Log entry: longitudinal speed of sound, Young's modulus, formation energy and Debye temperature of crystals of space group Pm

Below are the longitudinal speed of sound, Young's modulus, formation energy and Debye temperature for 17 crystals of space group Pm. I computed every value with SevenNet-0 in SevenNet.

| crystal | longitudinal speed of sound (km/s) | Young's modulus (GPa) | formation energy (eV/atom) | elastic Debye temperature (K) |
|---|---|---|---|---|
| Si5Ge8Sn6C | 4.0 | 48.8 | 0.2090 | 221.37 |
| InAg7AuSn | 2.9 | 29.8 | 0.0189 | 127.67 |
| CuAg2Sn | 3.3 | 36.5 | 0.0181 | 152.10 |
| In8Sb3As2P3 | 3.4 | 37.0 | -0.1513 | 174.41 |
| Al2Ga2Sb3P | 4.1 | 49.7 | -0.2125 | 226.38 |
| NiPd2PtGe4 | 3.9 | 56.6 | -0.4243 | 190.54 |
| HfCo2NiSi4 | 5.3 | 113.3 | -0.4679 | 336.70 |
| Ni6Pt2Si7Ge | 5.0 | 102.9 | -0.5244 | 307.27 |
| Al3GaAs2P2 | 6.0 | 90.6 | -0.5246 | 378.80 |
| PtIrSiGe | 3.7 | 77.9 | -0.5911 | 197.59 |
| PdPt7Si7Ge | 3.8 | 58.6 | -0.6409 | 180.10 |
| Sc2GaSbTe5Se | 1.8 | 15.2 | -0.7776 | 113.47 |
| Al5CoCuPt2Ir | 4.1 | 46.2 | -0.7791 | 177.48 |
| ZrSiGeSnO8 | 7.8 | 257.2 | -2.2323 | 631.97 |
| Al2GaInO6 | 6.3 | 112.4 | -2.3036 | 430.74 |
| ZrHfTa2O8 | 4.6 | 139.5 | -2.9458 | 357.21 |
| CaMg7O2F12 | 6.6 | 107.7 | -3.3263 | 542.76 |

I get the lowest Young's modulus for Sc2GaSbTe5Se (15.2 GPa) and the highest Young's modulus for ZrSiGeSnO8 (257.2 GPa). The Debye temperature and the Young's modulus tend to rise together in this table, although a few rows break the pattern. Si5Ge8Sn6C and PdPt7Si7Ge do not fit the trend: Debye temperature 221.37 K against 180.10 K, yet Young's modulus 48.8 GPa against 58.6 GPa, so the Young's modulus of Si5Ge8Sn6C is lower. The same kind of break shows up for CaMg7O2F12 and ZrHfTa2O8. With 542.76 K, CaMg7O2F12 has a higher Debye temperature than ZrHfTa2O8 with 357.21 K, but CaMg7O2F12 ends up with the lower Young's modulus, 107.7 GPa versus 139.5 GPa. Averaged over the 4 crystals that contain oxygen, the Young's modulus is 154.2 GPa. For the rest it is 58.7 GPa.